Here we have calculated the minimum optical phonon frequency, transverse speed of sound, Poisson's ratio and elastic constant C44 for 7 crystals that contain tantalum, using PET-OMat-S as the method and UPET as the program, and collected the results in a table.

```
crystal              min. optical phonon at Γ (cm⁻¹)  transverse speed of sound (km/s)  Poisson's ratio  C44 (GPa)
Ta2Nb3P5 (P-6m2)                                  83                               3.8           0.2411        182
Ta5Al2C3 (R-3m)                                   55                               3.2           0.2471        150
TaCo3 (Cu3Au type)                               164                               3.1           0.2743        166
YTa3Mn3Ge6 (P6mm)                                 77                               2.9           0.2372         77
Ta2GaFe3 (P6_3/mmc)                               60                               2.7           0.2982         66
Ta4V6GaSi (P-3m1)                                 87                               2.6           0.3296         80
Ta6AlNi (Pm-3)                                    75                               2.4           0.2982         58
```

Of all the crystals listed, Ta4V6GaSi has the highest Poisson's ratio (0.3296) and YTa3Mn3Ge6 the lowest (0.2372). As a rule of thumb for this table, a higher transverse speed of sound mostly comes with a lower Poisson's ratio, even if not every pair of crystals follows it. Not every pair follows the trend, however. Ta5Al2C3 has a higher transverse speed of sound than YTa3Mn3Ge6, with 3.2 km/s compared with 2.9 km/s, but its Poisson's ratio of 0.2471 is higher than the 0.2372 of YTa3Mn3Ge6.